Calculated densities of states near the Fermi level for crystals of space group P-3m1

We calculated the densities of states near the Fermi level of 11 crystals of space group P-3m1. The method was PBEsol. The program was SIESTA. The results are collected in the table below. Keep in mind how the structures were prepared. They were relaxed earlier with PBE. The mean atomic mass is not a calculated result. It follows directly from the chemical formula.

| crystal | mean atomic mass (u) | DOS within 0.2 eV of the Fermi level (states/eV per atom) |
|---|---|---|
| Hf4Mo2BN | 116.3 | 0.927 |
| Nb2MoN3 | 54.0 | 0.569 |
| WMoN2 | 77.0 | 0.456 |
| TiNb2N3 | 45.9 | 0.451 |
| TiNb2CN2 | 45.6 | 0.432 |
| HfNb2N3 | 67.7 | 0.420 |
| ZrNb2N3 | 53.2 | 0.419 |
| Ni2PtSi6 | 53.4 | 0.307 |
| Zr2HfN3 | 67.2 | 0.307 |
| In2Au3 | 164.1 | 0.288 |
| Co2PdSi6 | 43.6 | 0.248 |

Sorting the crystals by density of states near the Fermi level does not sort them by mean atomic mass. No clear link between the two appears here.